Defect formation energy, maximum shift of a host atom and outward shift of the neighbours of point defects in crystals that contain phosphorus

For each of 16 point defects in crystals that contain phosphorus, the defect formation energy, maximum shift of a host atom and outward shift of the neighbours were calculated using PBE as implemented in VASP, and the results are collected in the following table.

```
crystal      crystal structure                                                                 defect  defect formation energy (eV)  max. shift of a host atom (Å)  mean outward shift of neighbours (Å)
Mg2CdPI2Cl              P4/mmm                                     Cd-on-P antisite, cell of 28 atoms                         1.335                           0.42                                   0.4
AlGa2As2P                I-4m2                                    As-on-Al antisite, cell of 30 atoms                         2.328                           0.14                                   0.1
Al8Sb3As2P3               P3m1                       Al-on-P antisite (site 3 of 3), cell of 48 atoms                         3.524                           0.14                                   0.1
Al4AsP3                   Amm2                                    Al-on-As antisite, cell of 32 atoms                         3.807                           0.13                                   0.1
Al8As5P3                    Cm                       As-on-P antisite (site 2 of 3), cell of 32 atoms                         0.255                           0.07                                   0.1
Al6As3PN2                 P31m                                    Al-on-As antisite, cell of 36 atoms                         2.550                           0.44                                   0.0
AlGa3P4                   P3m1                                    Ga-on-Al antisite, cell of 32 atoms                         0.429                           0.01                                   0.0
InPt5P                  P4/mmm                                            P vacancy, cell of 27 atoms                         3.186                           0.06                                   0.0
GaP                      I-4m2  Ga vacancy, +1.2% biaxial strain in the (001) plane, cell of 31 atoms                         3.547                           0.07                                  -0.1
GaAlP2                     R3m                                           Ga vacancy, cell of 27 atoms                         4.575                           0.08                                  -0.1
Al3Ga3P5N                   Cm              Al-on-Ga antisite (next to 2 N and 2 P), cell of 36 atoms                        -0.916                           0.12                                  -0.1
AlGa2P3                   C2/m                     P vacancy (next to 3 Ga and 1 P), cell of 23 atoms                         2.217                           0.37                                  -0.1
In2SbP                    P3m1              P-on-In antisite (next to 1 P and 3 Sb), cell of 36 atoms                         1.421                           0.15                                  -0.1
RuMoP                    P-62m                              P vacancy (9-fold site), cell of 26 atoms                         3.649                           0.38                                  -0.1
B3PN2                       Cm                        B-on-P antisite (site 2 of 2), cell of 36 atoms                        -0.065                           0.24                                  -0.1
Ga4SbAs2P                 P3m1                                            P vacancy, cell of 31 atoms                         2.532                           0.59                                  -0.2
```

The outward shift of the neighbours and the maximum shift of a host atom do not appear to be correlated in any obvious way for these crystals. The defects considered are neutral. Defect energies are given with respect to the pure elements as the reservoirs for added or removed atoms.